### Survey of density of states near the Fermi level and work function across films that contain tantalum

Calculations with PBEsol in SIESTA 5.4.2 give the density of states near the Fermi level and work function of 10 films that contain tantalum. The table collects the results. A prior relaxation with r2SCAN provided the crystal structures.

```
crystal,crystal structure,film,DOS within 0.2 eV of the Fermi level (states/eV per atom),work function (eV)
ScTaN2(11-20),P6_3/mmc,4.6 Å,0.54,3.0
HfTaNbC3(110),I4mm,4.5 Å,0.38,3.2
Ta3WMo2(010),Amm2,9.6 Å,1.03,3.5
TaNi3(001),Pmmn,13.5 Å,0.62,4.2
Ta2W2CN3(100),Imm2,5.8 Å,0.49,4.3
TaNb4Mo5(110),P4/mmm,6.8 Å,1.19,4.3
Ta4WMo5(110),P4/mmm,4.5 Å,1.36,4.4
TiTa4Mo5(110),P4/mmm,9.0 Å,0.93,4.4
TaNbAsP(010),Imm2,10.2 Å,0.55,4.4
TaAsP(010),C2/m,8.3 Å,0.37,4.5
```

In this table, the work function and the density of states near the Fermi level show no clear relation.